### Crystals of space group P6_322: formation energy, density of states near the Fermi level and lattice parameter c

The table lists the formation energy, density of states near the Fermi level and lattice parameter c of 7 crystals of space group P6_322, calculated with PBE in VASP 6.6.1.

```
crystal  formation energy (eV/atom)  DOS within 0.2 eV of the Fermi level (states/eV per atom)  c (Å)
Zr3O                         -1.402                                                       0.71   5.22
Zr3N                         -0.948                                                       0.67   5.28
Zr3C                         -0.416                                                       0.97   5.34
Zr3Se                        -0.415                                                       0.69   5.82
Ni3P                         -0.174                                                       0.43   4.16
Ni3N                          0.028                                                       0.60   4.30
Ni3C                          0.030                                                       0.66   4.34
```

The density of states near the Fermi level ranges from 0.43 states/eV per atom for Ni3P to 0.97 states/eV per atom for Zr3C. The table shows a tendency for the density of states near the Fermi level to rise with the lattice parameter c. Contrary to this tendency, the density of states near the Fermi level of Zr3N (0.67 states/eV per atom) is lower than that of Zr3O (0.71 states/eV per atom), even though the lattice parameter c of Zr3N (5.28 Å) is larger than that of Zr3O (5.22 Å). Averaged over the 4 crystals that contain zirconium, the density of states near the Fermi level is 0.76 states/eV per atom. Over the other crystals it is 0.56 states/eV per atom.